We calculated the densities of states near the Fermi level of 10 crystals that contain selenium. The method was LDA, and the program was Quantum ESPRESSO. The atomic positions and cell shapes were taken from a prior r2SCAN+rVV10 relaxation. The mean atomic mass is not a calculated result. It follows directly from the chemical formula.

| crystal | structure | DOS within 0.2 eV of the Fermi level (states/eV per atom) | mean atomic mass (u) |
|---|---|---|---|
| HgPbSe2 | P-6m2 | 0.1 | 141.4 |
| PtReTe2Se2 | Pm | 0.5 | 132.4 |
| Pt3Te2Se2S2 | P3m1 | 0.3 | 118.1 |
| PtSe2 | CdI2 type | 0.2 | 117.7 |
| PtMoTe2Se2 | Pm | 0.7 | 117.4 |
| SnBiSbSe4 | R3m | 0.3 | 109.3 |
| NbTeSe | P6_3mc | 1.0 | 99.8 |
| AlAgSb2Se5 | P3m1 | 0.2 | 85.9 |
| ZrCrSe4 | P2/m | 0.4 | 76.5 |
| ZrTiSe4 | P2/m | 0.2 | 75.8 |

No clear trend links the mean atomic mass to the density of states near the Fermi level here. The 4 crystals that contain tellurium have a mean density of states near the Fermi level of 0.6 states/eV per atom. For the others, the mean is 0.2 states/eV per atom. The density of states near the Fermi level of NbTeSe is the highest in this set, at 1.0 states/eV per atom. At the other end, HgPbSe2 has a density of states near the Fermi level of 0.1 states/eV per atom.